This page gives calculated longitudinal speed of sound, lattice parameter b, mean nearest-neighbour distance and transverse speed of sound for 10 crystals of space group Pmmm that contain oxygen. The calculations were done in LAMMPS at the rigid-ion Morse level.

```
crystal     longitudinal speed of sound (km/s)  b (Å)  mean nearest-neighbour distance (Å)  transverse speed of sound (km/s)
TiSiO4                                   10.28   6.23                                 1.86                             5.577
Si3SnO8                                   9.58   6.13                                 1.82                             5.086
Ti2SiSnO8                                 8.85   6.42                                 1.90                             4.717
ZrGeO4                                    8.78   6.54                                 1.96                             4.660
Zr3GeO8                                   8.73   6.70                                 2.01                             4.509
ZrSiGeSnO8                                8.57   6.38                                 1.91                             4.515
GeSnO4                                    7.95   6.48                                 1.94                             4.438
BaSrZrTiO6                                7.27   5.70                                 2.16                             4.102
BaSrZrSnO6                                6.87   5.85                                 2.23                             3.912
BaSrTiSnO6                                6.74   5.68                                 2.15                             3.832
```

BaSrZrSnO6 comes out with the largest mean nearest-neighbour distance, at 2.23 Å, while Si3SnO8 has the smallest mean nearest-neighbour distance, at 1.82 Å. There is a rough trend that the mean nearest-neighbour distance is smaller where the transverse speed of sound is higher. The trend breaks for TiSiO4 and Si3SnO8. TiSiO4 has a transverse speed of sound of 5.577 km/s and Si3SnO8 one of 5.086 km/s, yet the mean nearest-neighbour distance is 1.86 Å for TiSiO4 and 1.82 Å for Si3SnO8, so larger for TiSiO4.

Keep in mind that these calculations say nothing about whether every crystal here can be made. Some are known only on paper.